### Calculated volume per atom and shear modulus of crystals that contain gallium

This table covers 13 crystals that contain gallium. Their volume per atom and shear modulus were calculated with MACE-MPA-0 using MACE.

| crystal | volume per atom (Å³) | shear modulus (GPa) |
|---|---|---|
| GaAuSe2 (R3m) | 27.4 | 8 |
| BaCaAl4Ga4 (Cmmm) | 21.6 | 28 |
| AlGa2SbAs2 (C2) | 25.4 | 29 |
| Al2Ga2As3P (Amm2) | 22.8 | 37 |
| AlGaIn2Cd2O8 (R3m) | 13.0 | 40 |
| Ga3InP4 (P-43m) | 22.4 | 40 |
| Ga3RuC4 (Immm) | 11.0 | 40 |
| Al2Ga3AsP4 (Cm) | 21.3 | 43 |
| GaOs2P (P2_1) | 14.2 | 67 |
| Mn2GaCo4Sn (R-3m) | 12.7 | 80 |
| ScAl2Ga4InN8 (I-4m2) | 12.2 | 81 |
| ScAl6GaN8 (F-43m) | 11.3 | 95 |
| TiGaFeCo (F-43m) | 12.3 | 97 |

Of the crystals listed, TiGaFeCo has the highest shear modulus, 97 GPa, and GaAuSe2 the lowest, 8 GPa. A higher shear modulus goes, on the whole, with a smaller volume per atom. Against the trend, Mn2GaCo4Sn combines a higher shear modulus than Ga3RuC4 (80 GPa versus 40 GPa) with a larger volume per atom (12.7 Å³ versus 11.0 Å³).